For 10 films that contain nickel, surface energy and maximum atomic spin moment were computed using PBEsol in GPAW, and the results are collected below.

```
crystal         crystal structure    film  surface energy (J/m²)  max. spin moment of an atom (μB)
Fe3Ni2(110)                  C2/m   3.7 Å                    2.8                              2.72
Fe2Ni3(100)                  C2/m   3.6 Å                    2.6                              2.81
NiCu3(010)                   C2/m   3.8 Å                    2.1                              0.50
NiPd(11-20)                  R-3m   4.0 Å                    2.1                              0.94
Ni3Pd2(001)                  Immm  19.9 Å                    1.9                              0.83
CoNi2O3(10-10)              P-3m1   5.0 Å                    0.0                              1.17
NiCu(110)               CsCl type   9.8 Å                    2.1                              0.36
FeNi(101)                  P4/mmm  12.1 Å                    2.5                              2.71
CoNiCu(11-20)                P3m1   4.9 Å                    2.5                              1.86
Ni3Pt(111)             Cu3Au type   4.2 Å                    2.1                              0.80
```

The surface energy ranges from 0.0 J/m² for CoNi2O3(10-10) to 2.8 J/m² for Fe3Ni2(110). Broadly, where the surface energy is higher, the maximum atomic spin moment is larger too.

NiCu3(010) and CoNi2O3(10-10) go against this: NiCu3(010) has the higher surface energy (2.1 J/m² against 0.0 J/m²), yet its maximum atomic spin moment is smaller, 0.50 μB against 1.17 μB. The 3 crystals that contain iron have a mean surface energy of 2.6 J/m². The others average 1.8 J/m².